In the table, 19 films with (010) faces that contain sulfur are given with their band gap, mean nearest-neighbour distance and ionisation energy, which were obtained from PBE calculations in Quantum ESPRESSO 7.5.

```
crystal,crystal structure,film,band gap (eV),mean nearest-neighbour distance (Å),ionisation energy (eV)
TaTlS3(010),Pnma,3.5 Å,1.3,2.410,6.362
PbSO3(010),P2_1/m,5.4 Å,3.3,1.721,6.269
Cd4Se3S(010),Cm,4.3 Å,2.2,2.546,5.952
ZnCd2Se2S(010),Cm,4.2 Å,2.1,2.402,5.843
Cd5HgS6(010),Cm,18.9 Å,1.0,2.540,5.835
Zn2CdSe2S(010),Cm,8.1 Å,1.7,2.396,5.802
BaCSNCl(010),P2_1/m,9.3 Å,4.0,1.970,5.777
Zn2Cd3Se3S2(010),Cm,6.2 Å,1.7,2.436,5.773
HfPbS3(010),Pnma,5.7 Å,1.7,2.473,5.749
Zn3TeSeS(010),Cm,6.1 Å,2.0,2.390,5.620
ZnHg2Se2S(010),Cm,8.5 Å,0.9,2.436,5.584
Cd3TeSeS(010),Imm2,8.9 Å,1.1,2.616,5.421
Zn3Te2S(010),Cm,12.6 Å,1.4,2.463,5.233
Zn5Te2SeS2(010),Imm2,4.1 Å,1.7,2.400,5.131
SnS(010),Pnma,8.1 Å,1.1,2.570,5.077
Ge2TeS(010),Cm,6.1 Å,0.8,2.508,5.033
CuAsS(010),Pnma,5.7 Å,0.9,2.217,4.946
AgBiS(010),Pnma,6.6 Å,0.5,2.477,4.820
SnPb2S3(010),P2_1/m,6.3 Å,0.6,2.625,4.389
```

A tendency can be seen for the ionisation energy to be higher in crystals whose band gap is larger. An exception is found for Zn5Te2SeS2(010) and Cd5HgS6(010): the band gap of Zn5Te2SeS2(010) is larger (1.7 eV against 1.0 eV), yet its ionisation energy is lower (5.131 eV against 5.835 eV). Another exception is given by BaCSNCl(010) and TaTlS3(010). The larger band gap is found for BaCSNCl(010) (4.0 eV against 1.3 eV), but its ionisation energy of 5.777 eV is lower than the 6.362 eV of TaTlS3(010). The band gap of BaCSNCl(010), 4.0 eV, is the largest value in the table. At the other end, 0.5 eV is obtained for AgBiS(010).